Results table: distance to the site's neighbours, maximum gap near the Fermi level and change in volume per atom of point defects in crystals that contain hafnium

For 11 point defects in crystals that contain hafnium, the distance to the site's neighbours, maximum gap near the Fermi level and change in volume per atom were calculated in Quantum ESPRESSO 7.5 at the PBEsol level and are listed below.

```
crystal,crystal structure,defect,mean distance to neighbours (Å),max. gap near the Fermi level (eV),change in volume (%)
ZrHf3O8,I-42m,"Si-doped, cell of 24 atoms",1.6871,4.03,-0.89
Zr3HfO8,I-42m,"Ta-doped, cell of 24 atoms",1.9979,3.92,-0.54
Zr2HfTiO8,I-4,"Ta-doped, cell of 48 atoms",1.9027,3.62,0.27
Hf3TiO8,P-43m,"La-doped, cell of 48 atoms",2.2094,3.37,2.72
Ba2ZrHfO6,P4/mmm,"Cl-doped, cell of 30 atoms",2.4736,3.14,3.47
Li2HfMoO6,R3,"W-doped, cell of 40 atoms",1.9265,2.56,0.14
HfTi3O8,C222,"Cl-doped, cell of 36 atoms",2.4335,2.44,2.07
HfSnO4,Cmmm,"Ta-doped, −0.8% biaxial strain in the (010) plane, cell of 24 atoms",2.0064,2.34,-0.23
HfSi3O8,C2/m,6.25% N,1.9008,2.30,0.58
HfSn3O8,C222,4.17% N,2.1149,1.07,0.60
ZrHfTi2O8,Cmm2,3.12% P,2.4557,0.64,3.55
```

The largest distance to the site's neighbours in the table belongs to Cl-doped Ba2ZrHfO6 (2.4736 Å), the smallest to Si-doped ZrHf3O8 (1.6871 Å). Change in volume per atom and distance to the site's neighbours tend to rise together here, with some exceptions.

One exception: HfSi3O8 with 6.25% N has the larger change in volume per atom (0.58 % against −0.54 % for Ta-doped Zr3HfO8), yet its distance to the site's neighbours (1.9008 Å) is smaller than that of Ta-doped Zr3HfO8 (1.9979 Å). Likewise, Ta-doped Zr2HfTiO8 shows a larger change in volume per atom than Ta-doped HfSnO4 (0.27 % vs. −0.23 %), while its distance to the site's neighbours is smaller (1.9027 Å vs. 2.0064 Å).